# Minimum optical phonon frequency, transverse speed of sound and shear modulus in crystals that contain manganese

The table lists the minimum optical phonon frequency, transverse speed of sound and shear modulus of 11 crystals that contain manganese. All values were calculated with PET-OMat-S in UPET 0.3.1.

| crystal | min. optical phonon at Γ (cm⁻¹) | transverse speed of sound (km/s) | shear modulus (GPa) |
|---|---|---|---|
| MnFeC2O6 (R-3) | 168.4 | 3.6 | 47 |
| Mn2FeNi5 (Pmmm) | 145.3 | 2.9 | 71 |
| MnCo2Ni (Pmm2) | 143.9 | 3.1 | 85 |
| YMnC (P4/nmm) | 95.7 | 3.1 | 54 |
| MgMn6Ga3As3 (P-6m2) | 94.2 | 3.2 | 73 |
| MnFeCo9Pt (P3m1) | 93.8 | 2.8 | 78 |
| MnCrBi2 (P-3m1) | 85.2 | 1.7 | 28 |
| LaMnBiO (P4/nmm) | 53.9 | 2.4 | 41 |
| Mn5Ga3 (P6_3/mcm) | 50.4 | 2.4 | 41 |
| Mn5Ni2Pt3 (P4/mmm) | 48.8 | 2.3 | 61 |
| Mn2AlBi (Pmn2_1) | 31.8 | 1.7 | 24 |

The transverse speed of sound and the minimum optical phonon frequency tend to rise together. A higher transverse speed of sound usually comes with a higher minimum optical phonon frequency. Compare MgMn6Ga3As3 and Mn2FeNi5. The transverse speed of sound of MgMn6Ga3As3 is higher: 3.2 km/s against 2.9 km/s. But its minimum optical phonon frequency is lower: 94.2 cm⁻¹ against 145.3 cm⁻¹. The minimum optical phonon frequency is highest for MnFeC2O6, 168.4 cm⁻¹, and lowest for Mn2AlBi, 31.8 cm⁻¹.